## Crystals of four elements: density, volume per atom, band gap and effective electron mass

The table lists the density, volume per atom, band gap and effective electron mass of 8 crystals of four elements, calculated with LDA+U in the unnamed code.

| crystal | density (g/cm³) | volume per atom (Å³) | band gap (eV) | electron mass (mₑ) |
|---|---|---|---|---|
| KLaHf2O6 (Fm-3m) | 7.831 | 13.38 | 2.7 | 2.615 |
| La2MgHfO6 (R-3) | 7.661 | 12.50 | 4.3 | 2.266 |
| SiGeN2O (P2_1) | 3.810 | 12.62 | 4.0 | 0.437 |
| ScIn2Cu3O6 (C2/m) | 5.986 | 12.97 | 1.9 | 0.467 |
| SrCaHf2O6 (P4/mmm) | 7.244 | 13.31 | 3.7 | 0.465 |
| MgZnSn6O8 (P1) | 5.892 | 16.38 | 0.9 | 0.449 |
| KLaZr2O6 (Fm-3m) | 5.553 | 13.65 | 2.6 | 2.188 |
| SrCaZr2O6 (P4/mmm) | 4.965 | 13.58 | 3.3 | 0.482 |

Crystals with a larger volume per atom mostly have a smaller band gap. Exceptions exist. For SrCaZr2O6, the volume per atom is 13.58 Å³ and the band gap 3.3 eV, for ScIn2Cu3O6 they are 12.97 Å³ and 1.9 eV, so the volume per atom of SrCaZr2O6 is larger while its band gap is larger. The volume per atom is largest for MgZnSn6O8 and smallest for La2MgHfO6, at 16.38 Å³ and 12.50 Å³.